For 19 films with (11-20) faces that contain copper, the table gives the mean nearest-neighbour distance and surface energy. These are calculated values, obtained with MACE-MPA-0 in MACE.

```
crystal            crystal structure    film  mean nearest-neighbour distance (Å)  surface energy (J/m²)
NiCu(11-20)                     R-3m   7.4 Å                                 2.44                    2.1
TaCu(11-20)                     R-3m   8.3 Å                                 2.64                    1.8
CoCu2(11-20)               CdI2 type   6.2 Å                                 2.42                    1.8
AlNiCu(11-20)                   P3m1   4.0 Å                                 2.41                    1.5
TiCu(11-20)                  WC type   5.3 Å                                 2.57                    1.4
AlNiCu2(11-20)                  R-3m   7.8 Å                                 2.47                    1.4
AlCuO2(11-20)               P6_3/mmc   7.2 Å                                 1.84                    1.3
Al4CuRu(11-20)                  R-3m   4.1 Å                                 2.48                    1.2
AlGaCu2O4(11-20)               P-3m1   4.4 Å                                 1.84                    1.1
AlCu2Ag2(11-20)                  R3m   4.2 Å                                 2.54                    1.0
CuAu(11-20)                  WC type   8.6 Å                                 2.60                    0.9
LaCuAg(11-20)                  P-6m2  11.5 Å                                 2.82                    0.8
LaCuO2(11-20)                   R-3m   7.7 Å                                 1.93                    0.8
ZnCuO2(11-20)                   P3m1   8.0 Å                                 1.92                    0.7
CrCuS2(11-20)                    R3m   5.3 Å                                 2.23                    0.5
CaAlCuSb2(11-20)                P3m1   8.8 Å                                 2.72                    0.5
AlCuTe2(11-20)                  P3m1   4.2 Å                                 2.56                    0.2
AlInCu2Se4(11-20)              P-3m1   9.9 Å                                 2.41                    0.1
YCuTeO(11-20)                   P3m1   8.0 Å                                 2.29                    0.0
```

The mean nearest-neighbour distance does not appear to depend in any clear way on the surface energy for these crystals. A mean surface energy of 1.7 J/m² is found for the 3 crystals that contain nickel, against 0.9 J/m² for the remaining ones. The highest surface energy in the table belongs to NiCu(11-20), at 2.1 J/m². At the other end, YCuTeO(11-20) has the lowest surface energy, at 0.0 J/m².